## Calculated mean nearest-neighbour distance and maximum atomic spin moment of crystals that contain iron

Using VASP, we computed the mean nearest-neighbour distance and maximum atomic spin moment of 21 crystals that contain iron at the PBEsol level. The results are listed in the table.

<table>
<tr><th>crystal</th><th>structure</th><th>mean nearest-neighbour distance (Å)</th><th>max. spin moment of an atom (μB)</th></tr>
<tr><td>GaIn2FeTe6</td><td>P-6m2</td><td>2.718</td><td>2.174</td></tr>
<tr><td>CrFePdPt</td><td>Pmm2</td><td>2.651</td><td>2.813</td></tr>
<tr><td>FePd2Rh</td><td>Heusler</td><td>2.626</td><td>3.126</td></tr>
<tr><td>GaFe2Ir</td><td>Heusler</td><td>2.538</td><td>2.205</td></tr>
<tr><td>CeFeSi</td><td>P4/nmm</td><td>2.500</td><td>0.185</td></tr>
<tr><td>NaMnFeAs2</td><td>Cmme</td><td>2.491</td><td>1.907</td></tr>
<tr><td>Fe3CoNi6Pt2</td><td>Pm</td><td>2.481</td><td>2.743</td></tr>
<tr><td>Fe2Ni2Pt</td><td>Cm</td><td>2.478</td><td>2.652</td></tr>
<tr><td>Fe5CoNiPt</td><td>P4/mmm</td><td>2.477</td><td>2.585</td></tr>
<tr><td>FeNi</td><td>I4_1/amd</td><td>2.476</td><td>2.548</td></tr>
<tr><td>Fe6NiGe</td><td>P4/mmm</td><td>2.446</td><td>2.371</td></tr>
<tr><td>Fe3CoNi4</td><td>Pm</td><td>2.436</td><td>2.495</td></tr>
<tr><td>MnFe3NiPd</td><td>Pm</td><td>2.409</td><td>2.484</td></tr>
<tr><td>Fe13Si3</td><td>Pm-3m</td><td>2.399</td><td>2.403</td></tr>
<tr><td>TaFeSn2O6</td><td>Fm-3m</td><td>2.145</td><td>3.947</td></tr>
<tr><td>Fe2CoPtB2</td><td>Pma2</td><td>2.140</td><td>2.231</td></tr>
<tr><td>HfFeNO</td><td>R3m</td><td>2.114</td><td>2.889</td></tr>
<tr><td>BaFePbBiO6</td><td>F-43m</td><td>2.111</td><td>2.415</td></tr>
<tr><td>BaFe2O4</td><td>P6_322</td><td>1.964</td><td>3.347</td></tr>
<tr><td>RbFe2O6</td><td>Fd-3m</td><td>1.945</td><td>2.067</td></tr>
<tr><td>LaAlFe2O6</td><td>R32</td><td>1.895</td><td>2.610</td></tr>
</table>

Among the crystals considered, GaIn2FeTe6 has the largest mean nearest-neighbour distance (2.718 Å), whereas LaAlFe2O6 has the smallest mean nearest-neighbour distance (1.895 Å). Within this set, the mean nearest-neighbour distance and the maximum atomic spin moment show no clear relation to each other. A comparison of CeFeSi and NaMnFeAs2 reveals a clear difference in maximum atomic spin moment (0.185 μB and 1.907 μB) despite nearly equal values of the mean nearest-neighbour distance (2.500 Å and 2.491 Å).